### Calculated mean nearest-neighbour distance, formation energy and density for crystals of space group P3m1

This table gives the mean nearest-neighbour distance, formation energy and density of 8 crystals of space group P3m1. The values are results of calculations with PBEsol in the unnamed code. The mean atomic mass is not a result of the calculations. It follows directly from the formula.

```
crystal      mean nearest-neighbour distance (Å)  mean atomic mass (u)  formation energy (eV/atom)  density (g/cm³)
TiTaNbC3                                  2.1899                    60                      -0.778              9.3
Zr4Ta3VC4N4                               2.2203                    66                      -0.777              9.6
Cd4TeSe3                                  2.6542                   102                      -0.507              5.7
AgAuI2                                    2.7683                   140                      -0.188              7.0
SiGe15                                    2.4418                    70                       0.018              5.1
MgNiCu                                    2.5393                    49                       0.129              6.2
Si5Ge2SnC4                                1.9817                    38                       0.326              4.4
Si5Ge5C2                                  2.1763                    44                       0.384              4.1
```

A trend is visible. Crystals with a larger mean nearest-neighbour distance mostly show a higher mean atomic mass. MgNiCu is an exception. Its mean nearest-neighbour distance is larger than that of Zr4Ta3VC4N4 (2.5393 Å against 2.2203 Å). Yet its mean atomic mass, 49 u, is lower than that of Zr4Ta3VC4N4, 66 u. Among these crystals, the mean nearest-neighbour distance of AgAuI2 is largest, namely 2.7683 Å. That of Si5Ge2SnC4 is smallest, namely 1.9817 Å.